## Crystals of space group Imm2 compared by minimum direct gap and formation energy

The table lists the minimum direct gap and formation energy of 20 crystals of space group Imm2, calculated with r2SCAN in GPAW. The mean atomic mass is not a result of the calculations but follows from the formula.

```
crystal,minimum direct gap (eV),formation energy (eV/atom),mean atomic mass (u)
Hg2SiH2O5,1.59,-1.25,51
Mg2SiH2O5,5.39,-2.39,16
Ti2SiGeO8,1.93,-2.73,27
Al3Sb2As,1.46,-0.38,67
Zn2SiH2O5,4.04,-1.85,24
Zr2SiGeO8,2.97,-2.86,34
Al2InSb3,1.28,-0.27,89
Cd2SiH2O5,2.90,-1.67,33
Hf2SiGeO8,3.13,-2.89,49
SiGeO4,4.98,-2.25,27
Zn2CdSe2S,1.68,-0.85,72
Cd3Te2Se,0.98,-0.62,112
AlGa2Sb3,0.91,-0.25,89
Al2InAs2P,1.85,-0.56,58
GaIn4As5,0.15,-0.40,90
ZrHfSi2O8,3.67,-3.09,38
TiSi4C5,1.54,-0.25,22
B3P2N,1.38,-0.40,18
CsRbSnI5Cl,0.64,-1.30,112
Si2Ge,1.28,0.02,43
```

GaIn4As5 shows the smallest minimum direct gap, 0.15 eV, and Mg2SiH2O5 the largest, 5.39 eV. Crystals with a larger minimum direct gap mostly have a lower formation energy. Compare TiSi4C5 with CsRbSnI5Cl: TiSi4C5 has the larger minimum direct gap (1.54 eV versus 0.64 eV) but the higher formation energy (-0.25 eV/atom versus -1.30 eV/atom). Such calculations leave open whether all these crystals can be made, and several of them exist only as calculated structures.